Table of mean nearest-neighbour distance, ionisation energy, electron affinity and surface energy for films that contain antimony

The mean nearest-neighbour distance, ionisation energy, electron affinity and surface energy listed here for 12 films that contain antimony are calculated values (r2SCAN, the unnamed code).

| crystal | crystal structure | film | mean nearest-neighbour distance (Å) | ionisation energy (eV) | electron affinity (eV) | surface energy (J/m²) |
|---|---|---|---|---|---|---|
| MgSb2O6(100) | P4_2/mnm | 7.0 Å | 1.9444 | 8.54 | 6.10 | 1.46 |
| Sr2GaSbO6(100) | I4/m | 5.5 Å | 1.9914 | 5.44 | 2.93 | 1.14 |
| Sr2MgSb2(100) | Cmc2_1 | 7.1 Å | 2.9877 | 3.81 | 3.25 | 0.83 |
| CaMg2Sb2(10-11) | P-3m1 | 17.7 Å | 2.8845 | 5.16 | 3.98 | 0.83 |
| Al2GaInSbAs3(010) | Cm | 8.3 Å | 2.4869 | 5.29 | 3.94 | 0.65 |
| Al2Ga3InSb6(10-10) | P31m | 6.6 Å | 2.6548 | 5.24 | 4.43 | 0.54 |
| GaSb(11-20) | wurtzite | 6.4 Å | 2.6382 | 5.17 | 4.43 | 0.51 |
| GaBSb2(11-20) | R3m | 6.0 Å | 2.2396 | 4.16 | 4.08 | 0.50 |
| Ga2BiSb(11-20) | R3m | 11.2 Å | 2.6701 | 4.40 | 4.08 | 0.47 |
| GaCdSbSe(11-20) | R3m | 6.5 Å | 2.5355 | 5.35 | 4.18 | 0.45 |
| GaInSb2(11-20) | P3m1 | 6.8 Å | 2.6925 | 5.12 | 4.39 | 0.43 |
| KNa2SbS4(001) | I-42m | 11.7 Å | 2.5899 | 6.44 | 3.70 | 0.22 |

The table shows no clear relation between surface energy and mean nearest-neighbour distance. No crystal in the table exceeds MgSb2O6(100) in surface energy (1.46 J/m²), and none falls below KNa2SbS4(001) (0.22 J/m²).